The maximum atomic spin moment and maximum gap near the Fermi level of 6 sodium-doped crystals were computed with the unnamed plane-wave code, using HSE06, and are shown in the following table. The calculations used structures that had first been relaxed with r2SCAN.

| crystal | crystal structure | defect | max. spin moment of an atom (μB) | max. gap near the Fermi level (eV) |
|---|---|---|---|---|
| Ta2O5 | Cmmm | Na-doped, cell of 28 atoms | 0.769 | 1.136 |
| SrTiO3 | I4/mcm | Na-doped, cell of 40 atoms | 0.368 | 2.577 |
| InGaZnO4 | R3m | Na-doped, cell of 49 atoms | 0.262 | 2.577 |
| CaGa2O4 | spinel | Na-doped, cell of 28 atoms | 0.246 | 3.580 |
| Ba4Zr3O10 | I4/mmm | Na-doped, cell of 34 atoms | 0.162 | 4.473 |
| CaO2 | C2/c | Na-doped, cell of 54 atoms | 0.157 | 4.735 |

The maximum gap near the Fermi level ranges from 1.136 eV for Na-doped Ta2O5 to 4.735 eV for Na-doped CaO2. In most cases, the crystals with a larger maximum atomic spin moment are those with a smaller maximum gap near the Fermi level.